The table lists the density of states near the Fermi level and maximum atomic spin moment of 7 crystals that contain titanium, calculated with r2SCAN in the unnamed plane-wave code. The structures used here are those obtained by relaxation with LDA. Unlike the other columns, the mean atomic mass requires no calculation, only the formula.

<table>
<tr><th>crystal</th><th>structure</th><th>DOS within 0.2 eV of the Fermi level (states/eV per atom)</th><th>mean atomic mass (u)</th><th>max. spin moment of an atom (μB)</th></tr>
<tr><td>Ti2Sn2Pb3C3</td><td>R3m</td><td>0.443</td><td>99.1</td><td>1.5</td></tr>
<tr><td>CsTiSeS</td><td>Pmm2</td><td>0.267</td><td>73.0</td><td>0.8</td></tr>
<tr><td>YTiO3</td><td>R3c</td><td>0.266</td><td>37.0</td><td>0.6</td></tr>
<tr><td>TiGaO3</td><td>R3c</td><td>0.531</td><td>33.1</td><td>0.7</td></tr>
<tr><td>TiVO3</td><td>R3c</td><td>0.357</td><td>29.4</td><td>1.6</td></tr>
<tr><td>TiVO4</td><td>Cmmm</td><td>0.440</td><td>27.1</td><td>0.8</td></tr>
<tr><td>TiAlO3</td><td>R3c</td><td>0.504</td><td>24.6</td><td>0.7</td></tr>
</table>

At the two ends of the range in maximum atomic spin moment stand TiVO3, with 1.6 μB, and YTiO3, with 0.6 μB. Knowing the mean atomic mass of a crystal in this table says little about its maximum atomic spin moment.